Here we collect 16 point defects in crystals that contain hafnium and list their density of states near the Fermi level and defect formation energy. All values were calculated with PBEsol, using the unnamed plane-wave code.

| crystal | crystal structure | defect | DOS within 0.4 eV of the Fermi level (states/eV per atom) | defect formation energy (eV) |
|---|---|---|---|---|
| Hf3Al4C6 | R-3m | Hf vacancy (site 1 of 2), cell of 51 atoms | 0.241 | 9.0 |
| HfTaC2 | R-3m | Ta vacancy, cell of 27 atoms | 0.239 | 6.6 |
| Hf2Ti3CN4 | R-3m | Ti vacancy (site 2 of 2), cell of 39 atoms | 0.344 | 4.0 |
| Hf2AsP | P6_3/mmc | As vacancy, cell of 31 atoms | 0.323 | 3.9 |
| Zr2HfN3 | Cm | N vacancy (site 1 of 6), cell of 35 atoms | 0.284 | 3.6 |
| HfN | rock salt | N vacancy, cell of 31 atoms | 0.320 | 3.4 |
| ZrHf3Ti2N6 | C2/m | N vacancy (next to 3 Hf, 1 Ti and 2 Zr), cell of 23 atoms | 0.372 | 3.3 |
| HfTi4N5 | R-3m | Hf vacancy, cell of 39 atoms | 0.366 | 2.6 |
| Hf2CoCu | P4/mmm | Hf-on-Co antisite, cell of 32 atoms | 0.950 | 2.2 |
| HfMoN2 | P-6m2 | N vacancy (next to 2 Hf and 3 Mo), cell of 31 atoms | 0.465 | 1.8 |
| ZrHfWMo3 | R3m | Mo-on-Hf antisite, cell of 24 atoms | 0.625 | 1.7 |
| Hf3Ti2Ga3 | P6_3/mcm | Ga-on-Hf antisite, cell of 32 atoms | 0.826 | 0.8 |
| Zr4HfSe10 | R-3m | Se vacancy (site 5 of 5), cell of 44 atoms | 0.371 | 0.5 |
| ZrHfN | Pmn2_1 | Hf-on-Zr antisite, cell of 24 atoms | 0.458 | 0.1 |
| HfRh3 | Cu3Au type | Hf-on-Rh antisite, cell of 32 atoms | 0.832 | -0.9 |
| Hf3Ge2 | P4/mbm | N interstitial, cell of 31 atoms | 0.492 | -2.6 |

Of all the crystals listed, the Hf-on-Co antisite in Hf2CoCu has the highest density of states near the Fermi level (0.950 states/eV per atom) and the Ta vacancy in HfTaC2 the lowest (0.239 states/eV per atom). In most cases, going to a crystal with a higher density of states near the Fermi level brings a lower defect formation energy. A counterexample is the Hf-on-Co antisite in Hf2CoCu, which has a higher density of states near the Fermi level than the Hf-on-Zr antisite in ZrHfN (0.950 states/eV per atom against 0.458 states/eV per atom) and still a defect formation energy that is higher (2.2 eV against 0.1 eV). The N vacancy in HfMoN2 and the Se vacancy in Zr4HfSe10 likewise do not follow the tendency. With 0.465 states/eV per atom, the N vacancy in HfMoN2 has the higher density of states near the Fermi level (compared with 0.371 states/eV per atom for the Se vacancy in Zr4HfSe10), but the defect formation energy of the N vacancy in HfMoN2 is higher, 1.8 eV as opposed to 0.5 eV. The defects are neutral, and their energies are for atoms exchanged with the pure elements.